**The minimum direct gap, elastic constant C44 and transverse speed of sound of crystals of three elements from calculation**

The table lists the minimum direct gap, elastic constant C44 and transverse speed of sound of 11 crystals of three elements. I calculated all values with PBEsol+D3(BJ) in GPAW.

```
crystal                    minimum direct gap (eV)  C44 (GPa)  transverse speed of sound (km/s)
NaCdF3 (cubic perovskite)                      4.6          8                               2.2
GaAl3N4 (P-43m)                                3.3        169                               5.3
Al3AsP2 (P3m1)                                 2.4         38                               3.9
Zn4SeS3 (P-43m)                                1.9         46                               2.7
B2AsP (P-4m2)                                  1.2        171                               5.9
GaBP2 (R3m)                                    1.1         70                               4.5
ZnCd3Te4 (P-43m)                               0.9         23                               1.6
B2SbAs (P-4m2)                                 0.8        126                               4.2
Cd2SeS (P-4m2)                                 0.7         23                               1.7
ZnCd3Se4 (P-43m)                               0.7         25                               1.7
CsSnAs (P6_3mc)                                0.5         23                               1.8
```

The transverse speed of sound is highest for B2AsP (5.9 km/s) and lowest for ZnCd3Te4 (1.6 km/s). The transverse speed of sound and the elastic constant C44 tend to move together in this set: crystals with a higher transverse speed of sound usually have a higher elastic constant C44. An exception to this is NaCdF3. Its transverse speed of sound (2.2 km/s) is higher than that of ZnCd3Se4 (1.7 km/s), yet its elastic constant C44 (8 GPa) is lower than the 25 GPa of ZnCd3Se4.